### Calculated ionisation energy, electron affinity, mean nearest-neighbour distance and band gap for films that contain bromine

The table below lists ionisation energy, electron affinity, mean nearest-neighbour distance and band gap for 7 films that contain bromine, calculated with PBEsol in GPAW.

\begin{tabular}{lrrrrrr}
\hline
crystal & crystal structure & film & ionisation energy (eV) & electron affinity (eV) & mean nearest-neighbour distance (Å) & band gap (eV) \\
\hline
LiBr(001) & rock salt & 8.3 Å & 6.569 & 1.691 & 2.653 & 4.88 \\
PbBrF(100) & P4/nmm & 6.2 Å & 5.877 & 3.360 & 2.619 & 2.52 \\
Rb2CuBr2Cl2(001) & Cmce & 10.7 Å & 5.839 & 5.545 & 2.603 & 0.29 \\
K5Br2Cl3(100) & Immm & 9.0 Å & 5.751 & 1.549 & 3.049 & 4.20 \\
CsBrF(110) & I4/mmm & 9.1 Å & 5.700 & 3.046 & 2.571 & 2.65 \\
Cs2RbBr3(001) & – & 10 Å, Cs at the surface & 5.451 & 1.178 & 3.422 & 4.27 \\
KAgBr2(10-10) & P-3m1 & 3.7 Å & 5.258 & 2.986 & 2.856 & 2.27 \\
\hline
\end{tabular}

The largest mean nearest-neighbour distance in the table is that of Cs2RbBr3(001), at 3.422 Å, and the smallest is that of CsBrF(110), at 2.571 Å. The data indicate that a smaller mean nearest-neighbour distance is usually found alongside a larger electron affinity. One departure from this concerns PbBrF(100) and CsBrF(110). Although the electron affinity of PbBrF(100) is larger, at 3.360 eV against 3.046 eV, its mean nearest-neighbour distance is larger, at 2.619 Å against 2.571 Å.